# Calculated band gap and effective hole mass for crystals that contain antimony

We consider 8 crystals that contain antimony. Their band gap and effective hole mass were calculated with the unnamed plane-wave code at the r2SCAN level and are listed below.

| crystal | structure | band gap (eV) | hole mass (mₑ) |
|---|---|---|---|
| CdSbO3 | R3 | 1.57 | 2.21 |
| K2BiSbO4 | C2 | 2.09 | 1.59 |
| Na2BiSbO4 | C2 | 1.53 | 1.11 |
| Li9SbAs2 | Immm | 1.37 | 0.34 |
| Sr2Mg3CdBi2Sb2 | Cm | 1.03 | 0.19 |
| ZnSiSbAs | I2_12_12_1 | 0.70 | 0.14 |
| ZnSiSb2 | I-42d | 0.83 | 0.12 |
| In4SbP3 | P-43m | 0.34 | 0.09 |

The effective hole mass ranges from 0.09 mₑ for In4SbP3 to 2.21 mₑ for CdSbO3. As the effective hole mass increases, the band gap mostly increases too. Not every pair follows this pattern. For CdSbO3 the effective hole mass is 2.21 mₑ and for K2BiSbO4 it is 1.59 mₑ, so CdSbO3 has the larger effective hole mass, yet the band gap of CdSbO3, 1.57 eV, is smaller than the 2.09 eV of K2BiSbO4. A mean effective hole mass of 1.64 mₑ is found for the 3 crystals that contain oxygen, compared with 0.18 mₑ for the rest. These calculations do not determine whether every crystal listed can be made. Several exist only on paper.